## Calculated values of mean nearest-neighbour distance, density and minimum direct gap for crystals that contain oxygen

For 14 crystals that contain oxygen I calculated the mean nearest-neighbour distance, density and minimum direct gap with r2SCAN+D4, running the calculations in the unnamed plane-wave code. The results are in the table that follows. The mean atomic mass is given by the formula and does not depend on the calculations.

| crystal | mean nearest-neighbour distance (Å) | density (g/cm³) | minimum direct gap (eV) | mean atomic mass (u) |
|---|---|---|---|---|
| H8C13O (P2/c) | 1.1647 | 1.45 | 2.74 | 8.19 |
| KClO3 (R3m) | 1.7680 | 2.58 | 5.48 | 24.51 |
| Ca2SiO4 (I4/mmm) | 1.9359 | 3.89 | 5.72 | 24.61 |
| Mg3ZnO4 (P4/mmm) | 2.0956 | 4.50 | 4.47 | 25.29 |
| RbClO3 (R3m) | 1.8036 | 3.31 | 5.64 | 33.78 |
| Ga2O3 (R-3c) | 1.9200 | 6.51 | 3.90 | 37.49 |
| ZnO (R3m) | 1.9648 | 5.77 | 1.22 | 40.69 |
| CsClO3 (R3m) | 1.8353 | 3.74 | 5.77 | 43.27 |
| Ag2SO4 (Fddd) | 1.7361 | 5.49 | 1.96 | 44.54 |
| CdO2 (Pa-3) | 1.7570 | 6.45 | 1.98 | 48.14 |
| GaInCdO4 (Imma) | 2.0501 | 6.85 | 1.75 | 51.56 |
| InCuO2 (P6_3/mmc) | 1.9132 | 6.44 | 1.21 | 52.59 |
| Ba2Cu2O3 (C2/m) | 1.9879 | 5.11 | 2.40 | 64.25 |
| Ba2Sr2P2O (I4/mmm) | 2.8056 | 4.43 | 0.92 | 75.41 |

- The minimum direct gap ranges from 0.92 eV for Ba2Sr2P2O to 5.77 eV for CsClO3.
- As a tendency, the minimum direct gap falls as the mean atomic mass rises in this table.
- The tendency does not hold for CsClO3 and H8C13O. The mean atomic mass of CsClO3 is 43.27 u and that of H8C13O is 8.19 u, but the minimum direct gap of CsClO3, 5.77 eV, is larger than the 2.74 eV of H8C13O.